This table holds calculated minimum direct gaps for 15 crystals that contain barium. The calculations used LDA as implemented in VASP. The structures used here were first relaxed with PBEsol. The mean atomic mass requires no calculation beyond the formula.

| crystal | structure | minimum direct gap (eV) | mean atomic mass (u) |
|---|---|---|---|
| Ba2YBiO6 | P4/mmm | 0.466 | 66.85 |
| Ba2In2O5 | Ima2 | 0.930 | 64.92 |
| Ba3ZrSn2O9 | P4/mmm | 1.878 | 58.98 |
| BaSrTi2O6 | P4mm | 2.137 | 41.67 |
| Ba2YTaO6 | P4/mmm | 2.422 | 64.05 |
| Ba2TiSnO6 | Pmm2 | 2.511 | 53.72 |
| Ba2ZrTiO6 | Pmm2 | 2.622 | 50.97 |
| Ba2HfTiO6 | Pmm2 | 2.626 | 59.70 |
| Ba2ZrO4 | I4/mmm | 3.125 | 61.41 |
| BaSrZr2O6 | Fm-3m | 3.170 | 50.34 |
| Ba3Zr2HfO9 | Cmmm | 3.388 | 61.13 |
| BaIF | P4/nmm | 3.676 | 94.41 |
| BaSrZrSnO6 | Pmmm | 3.721 | 53.09 |
| BaSnP2O8 | C2/m | 3.978 | 37.16 |
| Ba2Hf7O16 | R-3 | 4.193 | 71.20 |

Ba2Hf7O16 has the largest minimum direct gap in the table (4.193 eV), and Ba2YBiO6 has the smallest minimum direct gap (0.466 eV). No clear relation between the mean atomic mass and the minimum direct gap is seen in this table. Whether each crystal can actually be made is not settled by these calculations. Some are known only on paper.